**A look at volume per atom and maximum zone-centre phonon frequency without LO shift across crystals of two elements**

So what's in the table: 12 crystals of two elements, with volume per atom and maximum zone-centre phonon frequency without LO shift for each, worked out using r2SCAN+rVV10 in VASP 6.6.1.

| crystal | volume per atom (Å³) | max. phonon at Γ, no LO shift (cm⁻¹) |
|---|---|---|
| AlAs (wurtzite) | 22.7 | 370 |
| ScBi (rock salt) | 27.0 | 194 |
| WTe2 (P6_3/mmc) | 25.7 | 246 |
| RbI (rock salt) | 49.0 | 82 |
| PtS2 (CdI2 type) | 18.7 | 344 |
| CO (P2_13) | 19.2 | 2184 |
| PdP2 (I4/mmm) | 15.2 | 220 |
| Sb2S3 (R-3m) | 24.3 | 293 |
| CO2 (Cmce) | 13.1 | 2409 |
| PbS (P4/nmm) | 25.9 | 174 |
| MoTe2 (P6_3/mmc) | 25.8 | 292 |
| BN (P-6m2) | 8.8 | 1367 |

The range of volume per atom runs from 8.8 Å³ for BN up to 49.0 Å³ for RbI. Maximum zone-centre phonon frequency without LO shift and volume per atom mostly pull in opposite directions in this table. It doesn't hold for AlAs compared with PdP2. Its maximum zone-centre phonon frequency without LO shift is higher (370 cm⁻¹ against 220 cm⁻¹), yet its volume per atom, at 22.7 Å³, is larger than that of PdP2, at 15.2 Å³.